**Computed bulk modulus, maximum atomic spin moment and shear modulus for crystals that contain cobalt**

The table gives the bulk modulus, maximum atomic spin moment and shear modulus calculated for 19 crystals that contain cobalt. The calculations were performed with the unnamed code at the PBEsol level.

| crystal | structure | bulk modulus (GPa) | max. spin moment of an atom (μB) | shear modulus (GPa) |
|---|---|---|---|---|
| Co2W | cubic Laves | 317.2 | 0.2 | 164.5 |
| FeCoRuGe | P3m1 | 223.5 | 2.9 | 84.2 |
| Al4Co3Ni | Im-3m | 186.3 | 0.2 | 86.4 |
| LuCoRh | Imma | 143.1 | 0.7 | 59.6 |
| Fe4Co3Ni | Im-3m | 220.6 | 2.7 | 64.9 |
| Hf3VCo4 | Im-3m | 174.0 | 1.5 | 68.2 |
| FeCo8Ni3 | P-31m | 234.9 | 2.4 | 111.3 |
| MnCoIrSi | F-43m | 254.2 | 3.2 | 87.6 |
| Sc2FeCoO6 | R3 | 205.5 | 3.6 | 79.1 |
| Ti2CoW | P4/mmm | 197.9 | 0.0 | 68.2 |
| TiCo6AgC2 | P4/mmm | 248.9 | 0.9 | 105.6 |
| Co7Ni2 | P-31m | 241.2 | 1.7 | 119.4 |
| Al4Co3Ni2Ru3 | P2/m | 217.3 | 0.8 | 109.6 |
| MgCoO2 | Pmn2_1 | 122.6 | 2.3 | 28.1 |
| MnCo | P4/mmm | 284.4 | 0.8 | 183.4 |
| In2Co6CN | Fm-3m | 228.3 | 0.7 | 104.7 |
| CoPtF6 | R-3 | 39.1 | 2.6 | 28.2 |
| Mn4Co3Ni | P4/mmm | 204.9 | 3.1 | 103.7 |
| CoPt3 | Cu3Au type | 266.2 | 1.9 | 105.2 |

The bulk modulus ranges from 39.1 GPa for CoPtF6 to 317.2 GPa for Co2W. A higher bulk modulus is generally accompanied by a higher shear modulus, although the trend is not strict. This tendency does not hold for Fe4Co3Ni and Al4Co3Ni. Although Fe4Co3Ni has the higher bulk modulus of the two (220.6 GPa against 186.3 GPa), its shear modulus, 64.9 GPa, is lower than that of Al4Co3Ni, 86.4 GPa.